### A table of change in volume per atom and distance to the site's neighbours for point defects in crystals that contain silicon

Collected here are the change in volume per atom and distance to the site's neighbours of 9 point defects in crystals that contain silicon, as obtained from PET-OMat-S calculations in UPET 0.3.1.

| crystal | crystal structure | defect | change in volume (%) | mean distance to neighbours (Å) |
|---|---|---|---|---|
| Si4Ge7Sn3 | R3m | 14.3% C | −8.12 | 2.2822 |
| ZrCo2Si2 | I4/mmm | 25% Fe | 0.46 | 2.2316 |
| NiSi | Pnma | 6.25% Ga, −0.5% biaxial strain in the (001) plane | 0.65 | 2.4812 |
| MgZnSi2O6 | R3 | Li-doped, cell of 40 atoms | 0.08 | 2.1882 |
| Co2Ni2WSi7 | R3m | 14.3% Ga | 1.32 | 2.6463 |
| TiSiO4 | I4_1md | 16.7% V | −0.41 | 1.9456 |
| TiSiC2 | P3m1 | 6.25% B | 1.05 | 2.0503 |
| PdPtSi2 | Pmn2_1 | 12.5% Co | −1.42 | 2.6026 |
| Si3Ge | Pm | Al-doped, cell of 24 atoms | 0.87 | 2.4309 |

Co2Ni2WSi7 with 14.3% Ga has the largest change in volume per atom in the table, 1.32 %, and Si4Ge7Sn3 with 14.3% C the smallest change in volume per atom, −8.12 %. No clear relation between distance to the site's neighbours and change in volume per atom appears in this table.